**Table of formation energy, minimum optical phonon frequency and maximum zone-centre phonon frequency without LO shift for crystals of space group Pmm2**

For 14 crystals of space group Pmm2, the formation energy, minimum optical phonon frequency and maximum zone-centre phonon frequency without LO shift were calculated with MACE-MPA-0, using MACE, and the results are collected in the following table.

| crystal | formation energy (eV/atom) | min. optical phonon at Γ (cm⁻¹) | max. phonon at Γ, no LO shift (cm⁻¹) |
|---|---|---|---|
| Ba2Ti2SO5 | −2.825 | −316.6 | 719.6 |
| Sc6AlBiN8 | −1.404 | −224.4 | 627.7 |
| Ta3NbS10 | −0.621 | −119.2 | 377.9 |
| TaRuSn2O6 | −1.715 | −88.9 | 586.3 |
| Nb3Ge4Sn | 0.169 | −83.5 | 200.1 |
| Ta2S5 | −0.595 | −79.8 | 389.6 |
| KZr2BiO6 | −2.716 | −45.4 | 715.7 |
| CuPd3Sn2Bi2 | −0.162 | 20.7 | 180.7 |
| NiCuAg4Sn2 | 0.038 | 34.9 | 159.8 |
| KLaZr2O6 | −3.305 | 49.0 | 749.3 |
| AlIn5N6 | −0.169 | 63.9 | 650.4 |
| CoPdGe2 | −0.172 | 88.3 | 215.6 |
| LaScO3 | −3.391 | 107.2 | 543.6 |
| ZrTiSi2 | −0.546 | 138.8 | 341.6 |

KLaZr2O6 shows the highest maximum zone-centre phonon frequency without LO shift in the table (749.3 cm⁻¹), while the lowest belongs to NiCuAg4Sn2 (159.8 cm⁻¹). As the formation energy increases, the maximum zone-centre phonon frequency without LO shift mostly decreases. Not every pair follows this pattern. For AlIn5N6 the formation energy is −0.169 eV/atom and for Ta3NbS10 it is −0.621 eV/atom, so AlIn5N6 has the higher formation energy, yet the maximum zone-centre phonon frequency without LO shift of AlIn5N6, 650.4 cm⁻¹, is higher than the 377.9 cm⁻¹ of Ta3NbS10. Likewise, KZr2BiO6 has a higher formation energy than LaScO3, −2.716 eV/atom as opposed to −3.391 eV/atom, but its maximum zone-centre phonon frequency without LO shift of 715.7 cm⁻¹ is higher than that of LaScO3, which is 543.6 cm⁻¹. With formation energy values of −0.169 eV/atom and −0.172 eV/atom, AlIn5N6 and CoPdGe2 are close in this respect. Their maximum zone-centre phonon frequencies without LO shift, 650.4 cm⁻¹ and 215.6 cm⁻¹, are not. Separating the 5 crystals that contain oxygen from the others gives mean maximum zone-centre phonon frequencies without LO shift of 662.9 cm⁻¹ and 349.3 cm⁻¹, respectively. Imaginary phonon frequencies are reported in the table as negative values. Any such value shows that the structure is not stable in this form.